Crystals of space group Ima2 and their calculated volume per atom, formation energy and net spin moment per atom

For 10 crystals of space group Ima2, the volume per atom, formation energy and net spin moment per atom were computed at the PBE level with VASP. The results are collected in the table. The mean atomic mass given in the table is derived from the formula, not from the calculations.

```
crystal      volume per atom (Å³)  mean atomic mass (u)  formation energy (eV/atom)  net moment per atom (μB)
NbFeGe                       14.6                    74                      -0.353                     0.000
Ti3Fe2RuGe3                  14.1                    64                      -0.577                     0.000
Nb3CoRu2Ge3                  15.3                    84                      -0.402                     0.000
TaNb2Fe3Si3                  13.7                    69                      -0.583                     0.000
Hf2VRu3As3                   15.8                   104                      -0.615                     0.157
Ta2NbCo3Ge3                  14.3                    94                      -0.354                     0.185
V3Os3Si2Ge                   14.1                    95                      -0.282                     0.200
MnCrGe                       13.5                    60                       0.019                     0.238
NbCrSn                       17.9                    88                       0.171                     0.537
MnRhGe                       14.8                    77                      -0.352                     1.282
```

The 3 crystals that contain iron have a mean net spin moment per atom of 0.000 μB, the others one of 0.371 μB. Where the net spin moment per atom is larger, the formation energy is, as a rule, higher too. An exception is formed by Hf2VRu3As3 and NbFeGe: the net spin moment per atom of Hf2VRu3As3 (0.157 μB) is larger than that of NbFeGe (0.000 μB), yet its formation energy (-0.615 eV/atom) is lower than that of NbFeGe (-0.353 eV/atom).